Mean nearest-neighbour distance and effective hole mass across a set of sheets that contain indium

The entries of the following table give the mean nearest-neighbour distance and effective hole mass of 8 sheets that contain indium, as computed with PBEsol in VASP 6.6.1.

| crystal | mean nearest-neighbour distance (Å) | hole mass (mₑ) |
|---|---|---|
| InCuP2Se6 | 2.3047 | 0.49 |
| In2Si2Te5S | 2.4637 | 0.21 |
| Al4GaInTe2Se4 | 2.5069 | 0.24 |
| Al2GaIn3Se6 | 2.5430 | 2.84 |
| GaIn3Se4 | 2.5688 | 3.28 |
| GaInTeSe | 2.6189 | 0.19 |
| In2Sb2Te2SeS3 | 2.6191 | 0.51 |
| GaIn3Te2Se2 | 2.6346 | 0.24 |

Comparing the mean nearest-neighbour distance with the effective hole mass across the table reveals no clear trend. At 2.6346 Å, the mean nearest-neighbour distance of GaIn3Te2Se2 is largest among these crystals, and at 2.3047 Å, that of InCuP2Se6 is smallest.